**Summary of computed density and volume per atom for crystals of three elements**

Calculations with PET-MAD-S 1.6, carried out in UPET 0.3.1, gave the density and volume per atom of 15 crystals of three elements shown in the table.

\begin{tabular}{lrrr}
\hline
crystal & structure & density (g/cm³) & volume per atom (Å³) \\
\hline
KSnBi & P6\_3mc & 5.3 & 38.5 \\
Hg3Te2Se & P3m1 & 7.7 & 33.6 \\
BaSrPb6 & Fm-3m & 9.3 & 32.8 \\
HgPbS2 & R3m & 6.4 & 30.5 \\
CsNa2S3 & Amm2 & 2.6 & 29.6 \\
Ga2TeSe2 & I4\_1md & 4.9 & 29.0 \\
Cu2IBr & P-4m2 & 5.6 & 24.9 \\
Mg3Hg2S5 & I-4m2 & 4.4 & 24.0 \\
Zn4SeS3 & Pmm2 & 4.5 & 20.3 \\
Na3ClF2 & Immm & 2.5 & 15.6 \\
Ge3Sn3N8 & P-6 & 5.7 & 14.3 \\
TiMoSi4 & Amm2 & 5.1 & 13.8 \\
Hf3Si3N8 & P-6 & 6.5 & 13.4 \\
Al2NiCu & Imm2 & 5.7 & 12.7 \\
HfSi2C3 & P6\_3mc & 6.2 & 12.1 \\
\hline
\end{tabular}

The density and the volume per atom did not show any consistent trend with respect to each other in this set. Densities were calculated by dividing the mean atomic mass (in u) by the volume per atom (in Å³) and multiplying by 1.6605, which gives g/cm³. The crystals HgPbS2 and Hf3Si3N8 had nearly the same density (6.4 g/cm³ and 6.5 g/cm³) but clearly different values of volume per atom (30.5 Å³ and 13.4 Å³).